This section reports the surface energy and minimum direct gap of 15 films with (100) faces. The values were calculated with GPAW, using PBEsol.

| crystal | crystal structure | film | surface energy (J/m²) | minimum direct gap (eV) |
|---|---|---|---|---|
| Al2AsP(100) | Pmn2_1 | 9.8 Å | 0.804 | 1.722 |
| ZrTiO4(100) | C2/m | 18.2 Å | 0.942 | 3.380 |
| In2CuAgS4(100) | I-4 | 11.2 Å | 0.814 | 1.058 |
| MgCu2O3(100) | Pmmn | 4.0 Å | 1.008 | 0.225 |
| GeO2(100) | P4_12_12 | 9.9 Å | 0.462 | 3.073 |
| NaLiGa2Te4(100) | I-4 | 13.5 Å | 0.329 | 1.514 |
| Al4GaAs5(100) | I-4 | 18.0 Å | 1.282 | 0.688 |
| LiAlBr4(100) | Cmmm | 8.4 Å | 0.364 | 1.471 |
| PbBrF(100) | P4/nmm | 10.4 Å | 0.302 | 2.759 |
| GeSnO4(100) | Cmmm | 12.9 Å | 1.186 | 0.820 |
| ScInO3(100) | C2/m | 5.7 Å | 0.992 | 2.061 |
| Ba2CdAs2(100) | Cmc2_1 | 9.1 Å | 0.793 | 0.529 |
| KAg2SbTe4(100) | I-42m | 7.3 Å | 0.161 | 0.365 |
| Al3As2P(100) | I-4m2 | 5.9 Å | 0.919 | 0.502 |
| Si2Ge2SnC(100) | Imm2 | 3.6 Å | 0.731 | 0.792 |

Of the crystals listed, ZrTiO4(100) has the largest minimum direct gap, 3.380 eV, and MgCu2O3(100) has the smallest minimum direct gap, 0.225 eV. Within this set, the surface energy cannot be inferred from the minimum direct gap in any clear way.